**Crystals with the hcp structure, with calculated density and volume per atom**

Using VASP 6.6.1 and PBEsol, the density and volume per atom were calculated for 12 crystals with the hcp structure. The results are tabulated below.

| crystal | density (g/cm³) | volume per atom (Å³) |
|---|---|---|
| N | 3.47 | 6.71 |
| Fe | 9.46 | 9.80 |
| Ta | 16.57 | 18.13 |
| H | 0.13 | 12.75 |
| Te | 7.19 | 29.46 |
| Mn | 8.84 | 10.32 |
| I | 5.75 | 36.65 |
| Cr | 7.53 | 11.46 |
| Pt | 21.48 | 15.08 |
| W | 18.97 | 16.09 |
| Ba | 3.89 | 58.69 |
| Ge | 6.56 | 18.39 |

The density is highest for Pt and lowest for H, with values of 21.48 g/cm³ and 0.13 g/cm³ respectively. No clear relation between the density and the volume per atom is apparent in this table. The density of a crystal equals its mean atomic mass divided by its volume per atom. With the mass in u and the volume in Å³, multiplying the quotient by 1.6605 gives the density in g/cm³.